The table below lists the Poisson's ratio, transverse speed of sound, volume per atom and estimated Vickers hardness of 9 crystals of space group Cm. All values were calculated with MACE-MPA-0 in MACE 0.3.16.

| crystal | Poisson's ratio | transverse speed of sound (km/s) | volume per atom (Å³) | estimated Vickers hardness (GPa) |
|---|---|---|---|---|
| Si5Ge3C2 | 0.327 | 3.027 | 16.2 | 5.41 |
| In3AsPN | 0.341 | 2.122 | 23.3 | 3.75 |
| GaIn5Sb3As3 | 0.313 | 1.898 | 31.9 | 2.91 |
| GaIn2AsP2 | 0.304 | 2.474 | 25.6 | 4.36 |
| Si3Ge3Sn2 | 0.304 | 2.545 | 24.7 | 4.43 |
| Si5GeSnC5 | 0.282 | 4.290 | 13.1 | 11.57 |
| AlGaIn4N6 | 0.287 | 3.205 | 14.2 | 9.64 |
| GaB5Sb2As4 | 0.313 | 2.911 | 16.8 | 7.03 |
| Al2Ga6As7P | 0.287 | 2.786 | 23.2 | 5.38 |

Among these crystals, the volume per atom is largest for GaIn5Sb3As3 (31.9 Å³) and smallest for Si5GeSnC5 (13.1 Å³). Crystals with a higher transverse speed of sound mostly have a smaller volume per atom, although this is a tendency and not a strict rule.

GaIn2AsP2 and In3AsPN go against this tendency. GaIn2AsP2 has the higher transverse speed of sound of the two (2.474 km/s against 2.122 km/s), but its volume per atom (25.6 Å³) is larger than that of In3AsPN (23.3 Å³). A mean volume per atom of 24.2 Å³ is found for the 5 crystals that contain arsenic, while the other crystals have a mean of 17.1 Å³.

Calculations of this kind say nothing about whether all of these crystals can be made, and a few of them are known only on paper.